### Results for crystals of two elements: density and mean nearest-neighbour distance

VASP was used with r2SCAN to calculate the density and mean nearest-neighbour distance of 17 crystals of two elements. The table gives the results. Unlike the other columns, the mean atomic mass is fixed by the formula. It was not calculated.

| crystal | structure | density (g/cm³) | mean nearest-neighbour distance (Å) | mean atomic mass (u) |
|---|---|---|---|---|
| CdAu | Pmma | 13.611 | 2.914 | 155 |
| MoN2 | P-6m2 | 7.235 | 1.626 | 41 |
| NiRu | R-3m | 10.831 | 2.524 | 80 |
| WO2 | P2_1/c | 11.915 | 2.033 | 72 |
| PbCl2 | fluorite | 5.382 | 3.032 | 93 |
| AuBi2 | fluorite | 11.775 | 3.042 | 205 |
| HfPd3 | P6_3/mmc | 13.118 | 2.795 | 124 |
| SnC | R-3m | 6.506 | 1.888 | 65 |
| Ni3S4 | Fd-3m | 4.886 | 2.197 | 43 |
| SnO2 | P1 | 3.035 | 1.941 | 50 |
| SbO | Pm-3m | 6.954 | 2.311 | 69 |
| IrSn | NiAs type | 13.252 | 2.703 | 155 |
| MnPd | P4/mmm | 8.892 | 2.701 | 81 |
| CsF | CsCl type | 5.263 | 3.146 | 76 |
| VNi3 | I4/mmm | 8.664 | 2.469 | 57 |
| Al2Os | Immm | 8.794 | 2.572 | 81 |
| Cu5W | R-3c | 11.231 | 2.560 | 84 |

Crystals with a higher density mostly have a higher mean atomic mass as well. WO2 is an exception. Its density is higher than that of PbCl2, 11.915 g/cm³ against 5.382 g/cm³. Yet its mean atomic mass is lower, 72 u against 93 u.

Density is mean atomic mass divided by volume per atom. PbCl2 has the higher mean atomic mass. Its volume per atom is also larger, 28.6 Å³ against 10.0 Å³ for WO2. The volume difference is large enough to make PbCl2 the less dense crystal. Compare WO2 and AuBi2. Their density is close, at 11.915 g/cm³ and 11.775 g/cm³. Their mean atomic mass is far apart, at 72 u and 205 u.